For this exercise we took 12 crystals of space group R3m and calculated their volume per atom, maximum zone-centre phonon frequency without LO shift and bulk modulus with PET-OMat-S, using UPET. The results are in the table. The mean atomic mass depended only on the formula, so it was not part of the calculated results.

```
crystal,volume per atom (Å³),mean atomic mass (u),"max. phonon at Γ, no LO shift (cm⁻¹)",bulk modulus (GPa)
Sc4GaN5,14.11,32,662.98,139.27
In5B2As3P4,23.43,67,601.55,60.40
TaMoN,12.80,97,587.67,254.33
GaInSbN,22.41,80,505.82,59.41
Mg5SeS4,23.83,33,395.71,52.09
Mg5TeSe2S2,26.70,47,374.48,44.37
AlNiCu3,12.20,55,325.12,140.80
In7As6P,29.20,92,293.76,49.41
Co2Ni2Pt,12.09,86,275.19,200.39
Co2NiPd2,12.81,78,270.62,183.76
ScAlBi2,36.04,122,263.34,35.13
GdYPt2Sb2,24.44,147,181.13,97.35
```

Next we compared the volume per atom with the bulk modulus. Crystals with a larger volume per atom mostly had a lower bulk modulus, though not in every case. The trend breaks for GdYPt2Sb2 and GaInSbN. Although the volume per atom of GdYPt2Sb2 is larger (24.44 Å³, compared with 22.41 Å³ for GaInSbN), the bulk modulus of GdYPt2Sb2 is higher (97.35 GPa, compared with 59.41 GPa). It was also useful to average by group. For the 3 crystals that contain nickel, the mean bulk modulus came to 174.98 GPa, compared with 87.97 GPa for the remaining crystals. Of all the crystals, TaMoN had the highest bulk modulus (254.33 GPa), while ScAlBi2 had the lowest (35.13 GPa).